# Results for crystals of three elements: effective electron mass, minimum optical phonon frequency, refractive index and effective hole mass

Calculated values of effective electron mass, minimum optical phonon frequency, refractive index and effective hole mass are given below for 10 crystals of three elements. All calculations were performed with r2SCAN+D4 in the unnamed code.

| crystal | electron mass (mₑ) | min. optical phonon at Γ (cm⁻¹) | long-wavelength refractive index | hole mass (mₑ) |
|---|---|---|---|---|
| Al4AsP3 (Amm2) | 0.305 | 92 | 2.742 | 0.3 |
| Mg2ZnO3 (P-3m1) | 0.338 | 144 | 1.857 | 1.1 |
| Li3SI (R3) | 0.353 | 44 | 1.964 | 0.8 |
| K4Br3Cl (Im-3m) | 0.357 | 41 | 1.639 | 1.1 |
| Ca2ZnO3 (P-3m1) | 0.406 | 88 | 1.981 | 0.9 |
| SrCa2O3 (Immm) | 0.414 | −193 | 1.879 | 1.2 |
| LiAlS2 (P6_3/mmc) | 0.510 | −162 | 2.133 | 0.8 |
| LiH2N (I-4) | 0.557 | 120 | 1.617 | 4.1 |
| BaSrO4 (Cmmm) | 0.586 | −82 | 1.802 | 2.6 |
| Ca2MgO3 (P-3m1) | 0.684 | 168 | 1.858 | 0.9 |

The minimum optical phonon frequency and the refractive index do not appear to be related in any clear way here. At the top of the range in minimum optical phonon frequency stands Ca2MgO3 with 168 cm⁻¹. At the bottom stands SrCa2O3 with −193 cm⁻¹. The structure is not stable in this form wherever an imaginary phonon frequency is found. In the table, these frequencies are given as negative numbers.